The table below lists the band gaps of 7 crystals of space group Cm that contain arsenic, calculated with PBE in VASP. Structural relaxation preceded the calculations and was done with PBEsol. Unlike the other columns, the mean atomic mass follows from the formula alone and was not calculated.

```
crystal,band gap (eV),mean atomic mass (u)
Al5InAs6,1.44,58
Ga6SbAs3P2,0.29,69
SbAs3Te3Se3,0.00,97
Al6SbAs3P2,0.84,48
HfMn5As4,0.00,75
In6SbAs3P2,0.00,91
AlGa4InAs2P4,1.26,58
```

Where the mean atomic mass is higher, the band gap is in most cases smaller. One case against the tendency: Al5InAs6, with a higher mean atomic mass than Al6SbAs3P2 (58 u against 48 u), has a band gap of 1.44 eV, which is larger than the 0.84 eV of Al6SbAs3P2. Averaged over the 3 crystals that contain aluminium, the band gap is 1.18 eV, compared with 0.07 eV for the rest. Down one group of the periodic table, with all else unchanged, the band gap decreases at every step: Al6SbAs3P2 0.84 eV, Ga6SbAs3P2 0.29 eV, In6SbAs3P2 0.00 eV.